Computed mean nearest-neighbour distance, minimum direct gap and electron affinity across single layers

The table below lists the mean nearest-neighbour distance, minimum direct gap and electron affinity of 9 single layers, all calculated with AM05 in SIESTA 5.4.2.

| crystal | mean nearest-neighbour distance (Å) | minimum direct gap (eV) | electron affinity (eV) |
|---|---|---|---|
| MgCl2 | 2.528 | 6.312 | 1.92 |
| AlClO | 2.023 | 6.303 | 1.53 |
| MgI2 | 2.946 | 4.150 | 2.67 |
| ZnCd3I8 | 2.928 | 2.518 | 3.56 |
| PbS | 2.697 | 1.654 | 2.71 |
| GeS | 2.403 | 1.436 | 3.27 |
| MoTe2 | 2.730 | 1.129 | 3.66 |
| TiRuCl6 | 2.364 | 0.907 | 4.82 |
| NiRuCl6 | 2.295 | 0.419 | 5.66 |

Of all the crystals here, MgI2 has the largest mean nearest-neighbour distance (2.946 Å), while AlClO has the smallest (2.023 Å). Knowing the minimum direct gap of a crystal here tells you little about its mean nearest-neighbour distance, since the two show no clear connection.